We calculated the mean nearest-neighbour distance and formation energy of 13 crystals of space group P-62m with PBE, using VASP, and collect the results in the table below.

| crystal | mean nearest-neighbour distance (Å) | formation energy (eV/atom) |
|---|---|---|
| CaBPF10 | 1.6064 | −2.9962 |
| Mg4PCl5 | 2.5074 | −1.4816 |
| TiReSi | 2.5167 | −0.7288 |
| Pt2Si | 2.4308 | −0.6176 |
| Pd6Si2Ge | 2.4976 | −0.6095 |
| NbCrSi | 2.4804 | −0.5112 |
| Na2ReSe4 | 2.6472 | −0.4041 |
| YMgTl | 3.0345 | −0.3534 |
| CoPdGe | 2.4315 | −0.2548 |
| LiZn5 | 2.7005 | −0.1158 |
| Mg2Zn | 2.9629 | −0.0152 |
| LaHf3Bi5 | 2.8836 | 0.2712 |
| PdReAs | 2.6484 | 0.3451 |

The largest mean nearest-neighbour distance in the table belongs to YMgTl (3.0345 Å) and the smallest mean nearest-neighbour distance to CaBPF10 (1.6064 Å). The formation energy and the mean nearest-neighbour distance are positively correlated: where the formation energy is higher, the mean nearest-neighbour distance is usually larger too. For CoPdGe and TiReSi the trend is reversed: CoPdGe has the higher formation energy of the two (−0.2548 eV/atom against −0.7288 eV/atom), while its mean nearest-neighbour distance is smaller (2.4315 Å against 2.5167 Å). A further exception concerns PdReAs and YMgTl: PdReAs has the higher formation energy (0.3451 eV/atom against −0.3534 eV/atom), yet its mean nearest-neighbour distance of 2.6484 Å is smaller than the 3.0345 Å found for YMgTl.